### Calculated effective electron mass, mean nearest-neighbour distance and band gap for crystals that contain oxygen

Below are the effective electron mass, mean nearest-neighbour distance and band gap of 7 crystals that contain oxygen. Each value comes from a PBEsol calculation carried out in VASP.

```
crystal      structure  electron mass (mₑ)  mean nearest-neighbour distance (Å)  band gap (eV)
TiSi2GeO8           P3                3.11                                1.647          4.333
Sr3ZrHfSnO9       Amm2                0.43                                2.204          3.916
SnSiO4          P6_3mc                0.48                                1.664          2.955
NaLiO2            Cmcm                1.07                                1.843          1.992
LuScGa2O6        P-3m1                0.35                                1.979          2.710
CsLaSn2O6        I-42m                0.31                                2.208          0.982
Ga4SiSnO10        Amm2                0.28                                1.871          2.271
```

Among these crystals, Ga4SiSnO10 has the smallest effective electron mass, 0.28 mₑ, and TiSi2GeO8 the largest, 3.11 mₑ. The effective electron mass and the mean nearest-neighbour distance largely run against each other: a larger effective electron mass usually comes with a smaller mean nearest-neighbour distance. One exception is Sr3ZrHfSnO9, which has a larger effective electron mass than Ga4SiSnO10 (0.43 mₑ against 0.28 mₑ) but a larger mean nearest-neighbour distance (2.204 Å against 1.871 Å). If we separate the 4 crystals that contain tin from the rest, their mean effective electron mass is 0.38 mₑ, compared with 1.51 mₑ for the rest.